Values of change in volume per atom and distance to the site's neighbours were calculated for 11 point defects in crystals that contain selenium using LDA in the unnamed code and are tabulated here.

| crystal | crystal structure | defect | change in volume (%) | mean distance to neighbours (Å) |
|---|---|---|---|---|
| Cu2SeO | C2 | P-doped, cell of 32 atoms | -1.195 | 2.242 |
| ZnCu2GeSe4 | I-4 | 10% Mn | 0.940 | 2.398 |
| HgSe | R3m | P-doped, −1.2% biaxial strain in the (111) plane, cell of 32 atoms | -0.889 | 2.427 |
| Hg8Te2Se3S3 | P3m1 | As-doped, cell of 48 atoms | -0.208 | 2.517 |
| In4SeS5 | C2 | Ge-doped, cell of 40 atoms | -0.420 | 2.544 |
| Mg2SeS | C2/m | P-doped, −2.4% biaxial strain in the (11-20) plane, cell of 36 atoms | 0.767 | 2.582 |
| ZnCdTeSe | R3m | Ga-doped, cell of 28 atoms | 1.326 | 2.653 |
| MoSe2 | P6_3/mmc | Te-doped, cell of 24 atoms | 1.785 | 2.675 |
| Mg3Cd5Te6Se2 | R3m | Sb-doped, cell of 48 atoms | -0.184 | 2.712 |
| Hg6TeSe3S2 | P3m1 | Br-doped, cell of 48 atoms | 1.497 | 2.908 |
| SnPb2Se3 | P-1 | Bi-doped, cell of 24 atoms | 1.148 | 2.954 |

- There is a positive tendency: where the distance to the site's neighbours is larger, the change in volume per atom is usually larger.
- Ge-doped In4SeS5 is an exception to this: its distance to the site's neighbours is larger than that of ZnCu2GeSe4 with 10% Mn (2.544 Å against 2.398 Å), yet its change in volume per atom is smaller (-0.420 % against 0.940 %).
- The comparison of Bi-doped SnPb2Se3 with Te-doped MoSe2 gives another exception. Although Bi-doped SnPb2Se3 has a larger distance to the site's neighbours (2.954 Å versus 2.675 Å), its change in volume per atom is smaller: 1.148 % against 1.785 % for Te-doped MoSe2.